## Computed lattice parameter a, band gap and minimum optical phonon frequency for crystals of the ReO3 type

Calculated lattice parameter a, band gap and minimum optical phonon frequency (method PBE, code Quantum ESPRESSO) are tabulated for 7 crystals of the ReO3 type.

| crystal | a (Å) | band gap (eV) | min. optical phonon at Γ (cm⁻¹) |
|---|---|---|---|
| AlCl3 | 4.693 | 0.5 | -50.8 |
| Cu3N | 3.826 | 0.2 | 87.8 |
| ScF3 | 4.060 | 6.2 | 133.1 |
| YF3 | 4.378 | 7.2 | 101.6 |
| LuF3 | 4.222 | 7.3 | 113.3 |
| MoO3 | 3.815 | 0.0 | -400.4 |
| ReO3 | 3.770 | 0.0 | 351.7 |

Where the lattice parameter a is larger, the band gap is usually larger too. The trend does not hold for AlCl3 compared with LuF3. With a lattice parameter a of 4.693 Å against 4.222 Å, AlCl3 still has the smaller band gap, 0.5 eV against 7.3 eV. In the table, ReO3 has the smallest lattice parameter a, 3.770 Å, and AlCl3 the largest, 4.693 Å.

Negative entries in the phonon table denote imaginary frequencies. They indicate that the structure is not stable in this form.